Maximum atomic spin moment and gap between filled and empty levels of point defects in crystals that contain magnesium

For 20 point defects in crystals that contain magnesium, the maximum atomic spin moment and gap between filled and empty levels were calculated with SCAN, using VASP, and the results are collected in the following table. All structures were first relaxed with r2SCAN, and the calculations were then performed on them.

```
crystal     crystal structure                                      defect  max. spin moment of an atom (μB)  gap between filled and empty levels (eV)
MgO                 rock salt   close pair of N dopants, cell of 32 atoms                               0.6                                      0.00
MgCdS2                   P3m1                  As-doped, cell of 36 atoms                               0.3                                      0.00
MgMnCr4Se8              F-43m           Mg interstitial, cell of 29 atoms                               4.3                                      0.00
Mg2SiO4                Cmc2_1                  Ga-doped, cell of 42 atoms                               0.1                                      0.00
MgCuO3                    R-3                Mg vacancy, cell of 39 atoms                               0.9                                      0.00
MgTe                 wurtzite           Li interstitial, cell of 37 atoms                               0.1                                      0.07
Mg3In2SiO8                 Cm  In vacancy (site 1 of 2), cell of 27 atoms                               0.6                                      0.08
MgSiAs2                 I-42d                As vacancy, cell of 31 atoms                               0.1                                      0.13
MgScSe2I                I-4m2                  Zr-doped, cell of 25 atoms                               0.6                                      0.31
MgSiP2O8                 Amm2   P vacancy (site 2 of 2), cell of 23 atoms                               0.7                                      0.63
MgZn2O3                  Imm2                                      25% Mn                               4.4                                      0.64
MgS                  wurtzite                                    6.25% As                               0.3                                      0.76
MgTiO3                    R-3                                     16.7% P                               0.4                                      0.86
MgSiO3                   Cmcm                                      25% Bi                               0.4                                      0.98
MgAl2O4                  Cmcm                  Fe-doped, cell of 42 atoms                               3.6                                      1.14
MgMnO2                   C2/m                  Fe-doped, cell of 32 atoms                               4.5                                      1.39
Mg2SeS                    R3m            H interstitial, cell of 33 atoms                               0.3                                      1.42
CaMgF4                 I4_1md                  Au-doped, cell of 24 atoms                               0.7                                      1.46
MgV2O6                   C2/m          Mg-on-V antisite, cell of 27 atoms                               0.4                                      1.70
MgAl2H8                     –         Al vacancy, sheet, cell of 43 atoms                               0.4                                      2.45
```

The gap between filled and empty levels does not follow the maximum atomic spin moment in any evident way here.